I calculated the densities of states near the Fermi level for 8 crystals that contain carbon with BLYP, using Quantum ESPRESSO 7.5, and put the results in the table below. The structures themselves come from an earlier relaxation with PBE, not with the method used here. The mean atomic mass doesn't come out of the calculations at all. It is fixed by the formula.

\begin{tabular}{lrr}
\hline
crystal & DOS within 0.2 eV of the Fermi level (states/eV per atom) & mean atomic mass (u) \\
\hline
NbVPC (R3m) & 0.6 & 47 \\
W2CO (P-6m2) & 0.5 & 99 \\
NbVCO (R3m) & 0.5 & 43 \\
NbVCN (R3m) & 0.4 & 42 \\
TiTa2C3 (Immm) & 0.3 & 74 \\
SiC (rock salt) & 0.1 & 20 \\
Nb2CO (P-6m2) & 0.1 & 53 \\
Ta2CO (P-6m2) & 0.0 & 97 \\
\hline
\end{tabular}

I don't see any clear relation between the density of states near the Fermi level and the mean atomic mass in this table. The 3 crystals that contain vanadium have a mean density of states near the Fermi level of 0.5 states/eV per atom. The rest come to 0.2 states/eV per atom. At the top end for density of states near the Fermi level is NbVPC with 0.6 states/eV per atom. At the bottom is Ta2CO with 0.0 states/eV per atom.